Calculated density of states near the Fermi level, transverse speed of sound and Drude plasma energy of crystals that contain titanium

For 12 crystals that contain titanium, the density of states near the Fermi level, transverse speed of sound and Drude plasma energy were calculated with PBEsol using the unnamed plane-wave code, and the results are collected in the following table.

```
crystal     structure  DOS within 0.2 eV of the Fermi level (states/eV per atom)  transverse speed of sound (km/s)  Drude plasma energy (eV)
Ti2Ru3W        P4/mmm                                                        0.6                              3.17                      4.89
TiNi3      Cu3Au type                                                        0.5                              3.64                      2.54
TiWSi2Ge2        P4mm                                                        0.3                              3.99                      4.47
TiPt3      Cu3Au type                                                        0.4                              2.66                      2.57
TiMoC           I-4m2                                                        0.6                              3.89                      3.15
ZrHfTiN3         Imm2                                                        0.4                              4.29                      7.48
ZrTiVN3          Imm2                                                        0.6                              4.80                      5.43
ZrTiC2         P4/mmm                                                        0.2                              5.43                      3.35
TiNbMo2         F-43m                                                        1.0                              2.60                      7.71
TiTaAl2        P4/mmm                                                        0.7                              3.11                      5.18
TiAlCuW         F-43m                                                        0.9                              2.14                      2.53
TiMo3            Cmmm                                                        0.9                              3.21                      6.66
```

- Of all the entries, ZrTiC2 reaches the highest transverse speed of sound and TiAlCuW the lowest transverse speed of sound, at 5.43 km/s and 2.14 km/s respectively.
- Where the density of states near the Fermi level is higher, the transverse speed of sound is mostly lower.
- Against this trend, TiMoC has a higher density of states near the Fermi level than TiPt3 (0.6 states/eV per atom and 0.4 states/eV per atom), but a transverse speed of sound that is higher, 3.89 km/s as opposed to 2.66 km/s.
- Further, the transverse speed of sound of ZrTiVN3 (4.80 km/s) is higher than that of TiNi3 (3.64 km/s), even though ZrTiVN3 has the higher density of states near the Fermi level of the two, with 0.6 states/eV per atom against 0.5 states/eV per atom.
- Averaged over the 3 crystals that contain zirconium, the transverse speed of sound is 4.84 km/s. For the remaining crystals the mean is 3.16 km/s.

Some of these crystals exist only on paper, and calculations like these do not show which of them can be made.